Point defects in crystals that contain gallium: change in volume per atom and distance to the site's neighbours

The chgnet package was used with CHGNet 0.3.0+D3(BJ) for all entries. The table holds change in volume per atom and distance to the site's neighbours. It covers 13 point defects in crystals that contain gallium.

```
crystal      crystal structure                                           defect  change in volume (%)  mean distance to neighbours (Å)
ZnAlGaO4                   R3m                                          6.25% N                 1.189                           1.8419
Ga2In2GeO8                  Cm                       Al-doped, cell of 26 atoms                -1.809                           1.9472
InGaZnO4                   R3m                        W-doped, cell of 28 atoms                 3.079                           2.0652
GaInN2                   P-4m2                       Sn-doped, cell of 32 atoms                 1.996                           2.0891
Al5GaSb2P4                  Cm                        S-doped, cell of 24 atoms                -0.633                           2.3573
GaInSe2                 P6_3mc  25% P, −1.5% biaxial strain in the (0001) plane                -2.655                           2.3641
Al2Ga4As3P3                 Cm                       Si-doped, cell of 36 atoms                 0.454                           2.4054
Ga2SbAs                  P-4m2                       Ge-doped, cell of 32 atoms                 0.051                           2.4580
GaIn3As4                 P-43m                       Ge-doped, cell of 32 atoms                 0.122                           2.4655
Ga3InTe4                  P3m1                                           25% As                -6.299                           2.4998
Ga4SeS3                   P3m1                       Cd-doped, cell of 32 atoms                 1.547                           2.5189
Al3GaSb4                   R3m                                         16.7% Zn                -0.719                           2.6197
GaInAs2                    R3m                       Sn-doped, cell of 28 atoms                 1.091                           2.7317
```

The top value of the change in volume per atom belongs to W-doped InGaZnO4: 3.079 %. The bottom value belongs to Ga3InTe4 with 25% As: -6.299 %. In this set, the change in volume per atom does not follow the distance to the site's neighbours in any clear way.